# Minimum optical phonon frequency and maximum zone-centre phonon frequency without LO shift of crystals of space group P-3m1

We calculated the minimum optical phonon frequency and maximum zone-centre phonon frequency without LO shift of 19 crystals of space group P-3m1. The method was r2SCAN. The calculations ran in the unnamed code. Unlike the other values, the mean atomic mass is fixed by the formula.

| crystal | min. optical phonon at Γ (cm⁻¹) | mean atomic mass (u) | max. phonon at Γ, no LO shift (cm⁻¹) |
|---|---|---|---|
| Li2MnN2 | 327 | 19.4 | 688.1 |
| Mg2SiO4 | 154 | 20.1 | 982.9 |
| LiAgB2C2 | -94 | 26.7 | 1123.2 |
| MgZnO2 | 83 | 30.4 | 666.4 |
| Y2CN2O2 | 121 | 35.7 | 2136.0 |
| SrMg2Si2 | 118 | 38.5 | 279.5 |
| CaAl2Ga2 | 107 | 46.7 | 260.4 |
| Zr2BC | 209 | 51.3 | 528.0 |
| SiGe2 | 69 | 57.8 | 405.5 |
| Al3Pd2 | 148 | 58.8 | 337.9 |
| BaSr2Hf3O9 | -111 | 66.1 | 832.7 |
| AlAg | 55 | 67.4 | 336.6 |
| TiAl2Ru3 | 181 | 67.5 | 348.5 |
| NbAl2Ru3 | 177 | 75.0 | 328.7 |
| SrCd2As2 | 62 | 92.5 | 165.2 |
| Al3Ir2 | 133 | 93.1 | 368.8 |
| NiSn2 | 83 | 98.7 | 197.5 |
| SrCd2Sb2 | 45 | 111.2 | 135.7 |
| Cu3Pt2 | 89 | 116.2 | 252.7 |

The maximum zone-centre phonon frequency without LO shift ranges from 135.7 cm⁻¹ for SrCd2Sb2 to 2136.0 cm⁻¹ for Y2CN2O2. Compare the maximum zone-centre phonon frequency without LO shift with the mean atomic mass. Where the maximum zone-centre phonon frequency without LO shift is higher, the mean atomic mass tends to be lower.

Not every pair follows the trend. For Al3Ir2, the maximum zone-centre phonon frequency without LO shift is 368.8 cm⁻¹ and the mean atomic mass is 93.1 u. For CaAl2Ga2, they are 260.4 cm⁻¹ and 46.7 u. So Al3Ir2 has the higher maximum zone-centre phonon frequency without LO shift but the higher mean atomic mass. BaSr2Hf3O9 and SrMg2Si2 are another exception. BaSr2Hf3O9 has the higher maximum zone-centre phonon frequency without LO shift, with 832.7 cm⁻¹ against 279.5 cm⁻¹. Yet its mean atomic mass of 66.1 u is higher than that of SrMg2Si2, which is 38.5 u. Take the 3 crystals that contain carbon. Their maximum zone-centre phonon frequencies without LO shift average 1262.4 cm⁻¹. The remaining crystals average 411.7 cm⁻¹. Check the phonon table for negative frequencies. Each one stands for an imaginary frequency. Their presence means that this form of the structure is not stable. Calculations of this kind do not show whether all of these crystals can be made. Some of them exist only on paper.